Minimum direct gaps of crystals of space group Pm that contain nitrogen: calculated values

Using VASP and SCAN, we determined the minimum direct gaps of 13 crystals of space group Pm that contain nitrogen. The table summarizes these results. All calculations used structures previously relaxed with r2SCAN. The column for mean atomic mass followed from the composition alone and did not depend on the calculations.

| crystal | minimum direct gap (eV) | mean atomic mass (u) |
|---|---|---|
| Si5GeN8 | 4.758 | 23 |
| GaAl3N4 | 4.106 | 26 |
| Si5SnN8 | 3.637 | 27 |
| Si3Ge3N8 | 3.822 | 30 |
| HfSi5N8 | 3.473 | 31 |
| ZrSi3Ge2N8 | 2.857 | 31 |
| Al3InPN3 | 0.178 | 34 |
| SiGe5N8 | 3.006 | 36 |
| HfSi3Ge2N8 | 3.013 | 37 |
| Si3Ge2PbN8 | 1.781 | 39 |
| AlIn2BN4 | 1.268 | 40 |
| SiGe3Sn2N8 | 1.807 | 43 |
| AlIn2AsN4 | 0.757 | 48 |

The minimum direct gap ranged from 0.178 eV for Al3InPN3 to 4.758 eV for Si5GeN8. A higher mean atomic mass was, as a rule, accompanied by a smaller minimum direct gap.

Against this tendency, the mean atomic mass of SiGe3Sn2N8 (43 u) exceeded that of Al3InPN3 (34 u), while the minimum direct gap of SiGe3Sn2N8, at 1.807 eV, was larger than that of Al3InPN3, at 0.178 eV. A mean minimum direct gap of 0.734 eV was found for the 3 crystals that contain indium, and one of 3.226 eV for the rest.

The calculations did not show that all of the crystals can be prepared. Some of them exist only on paper.